The table lists the formation energy and transverse speed of sound of 10 crystals of space group P4/nmm. All values were calculated with PET-OMat-S in UPET 0.3.1.

| crystal | formation energy (eV/atom) | transverse speed of sound (km/s) |
|---|---|---|
| NaTiAs | -0.597 | 2.31 |
| NaZnGe | -0.105 | 2.17 |
| Mn2GaCo4Si | -0.358 | 3.52 |
| LiBeAs | -0.493 | 3.44 |
| GaIrRe6 | 0.073 | 2.21 |
| LiBeP | -0.605 | 4.78 |
| FeCoPtMo | -0.110 | 2.68 |
| LiBeSb | -0.219 | 2.07 |
| MnInNiCu | -0.023 | 1.93 |
| LiBeBi | -0.022 | 1.55 |

- Among these crystals, the transverse speed of sound is highest for LiBeP (4.78 km/s). It is lowest for LiBeBi (1.55 km/s).
- As a rule, a higher transverse speed of sound goes with a lower formation energy in this table.
- Mn2GaCo4Si and NaTiAs form an exception. Mn2GaCo4Si has the higher transverse speed of sound of the two, with 3.52 km/s against 2.31 km/s. Its formation energy, however, is higher, with -0.358 eV/atom against -0.597 eV/atom.
- Take LiBeP 4.78 km/s, LiBeAs 3.44 km/s, LiBeSb 2.07 km/s, LiBeBi 1.55 km/s. These crystals differ in one element only, which moves down its group. The transverse speed of sound falls every time.